The table lists 10 crystals that contain potassium with their maximum zone-centre phonon frequency without LO shift, elastic constant C33 and elastic constant C11. All values were calculated with PET-MAD-S 1.6 in UPET 0.3.1. Whether each crystal can be made is not shown by these calculations. Some exist only on paper.

| crystal | max. phonon at Γ, no LO shift (cm⁻¹) | C33 (GPa) | C11 (GPa) |
|---|---|---|---|
| KCaI3 (P4/mbm) | 178.7 | 40.7 | 23.8 |
| K2Sn2CS (P3m1) | 472.2 | 62.0 | 80.3 |
| KYCdN2 (P-4m2) | 411.7 | 58.0 | 102.3 |
| K2ZrWO6 (P4/mmm) | 858.7 | 279.0 | 391.2 |
| KBiF6 (P4_2/mcm) | 587.9 | 26.4 | 30.3 |
| K3SI (R3) | 220.9 | 16.4 | 20.1 |
| KIn2TlC2 (P-6m2) | 505.3 | 63.8 | 125.1 |
| K2AgAs (P6_3/mmc) | 149.5 | 11.6 | 50.1 |
| K6TaNbSe8 (R3) | 320.5 | 28.7 | 24.6 |
| K4Cd2CS2 (P4/mmm) | 248.6 | 38.8 | 31.8 |

Crystals with a higher elastic constant C33 tend to have a higher elastic constant C11 as well. The rule is not strict. KCaI3 and K2AgAs break the pattern. With 40.7 GPa against 11.6 GPa, KCaI3 has the higher elastic constant C33. Its elastic constant C11 of 23.8 GPa is lower than the 50.1 GPa of K2AgAs. Of all the crystals here, K2ZrWO6 has the highest elastic constant C33: 279.0 GPa. At the other end sits K2AgAs, with 11.6 GPa.